Gathered in the table are 16 crystals of the CdI2 type, together with their density of states near the Fermi level and Fermi velocity as calculated with Quantum ESPRESSO using PBEsol. Only the mean atomic mass is independent of the calculations, being determined by the formula alone.

```
crystal,mean atomic mass (u),DOS within 0.2 eV of the Fermi level (states/eV per atom),mean Fermi velocity (×10⁵ m/s)
NbRe2,155.1,0.8,5.3
PtTe2,150.1,0.4,5.9
NiIr2,147.7,1.3,3.9
Hg2F,140.1,0.2,10.3
RhTe2,119.4,0.5,6.4
Cu2Ir,106.4,0.7,4.5
NiRu2,86.9,1.4,3.7
TiMo2,79.9,1.0,4.0
Co2Ru,73.0,1.4,3.4
Co2Ni,58.9,0.9,3.4
MnCo2,57.6,1.5,2.9
Al2In,56.3,0.4,13.0
MnFe2,55.5,1.5,3.1
V2N,38.6,0.5,4.1
Al2Ni,37.6,0.4,6.0
Al2Si,27.3,0.4,13.3
```

In most of these crystals a higher Fermi velocity is matched by a lower density of states near the Fermi level, although this holds as a tendency rather than a rule. One departure from the trend concerns NbRe2 and V2N. Although the Fermi velocity of NbRe2 is higher, at 5.3 ×10⁵ m/s compared with 4.1 ×10⁵ m/s, its density of states near the Fermi level is higher, 0.8 states/eV per atom against 0.5 states/eV per atom. Those 3 crystals in the table that contain aluminium show a mean Fermi velocity of 10.8 ×10⁵ m/s, the rest one of 4.7 ×10⁵ m/s.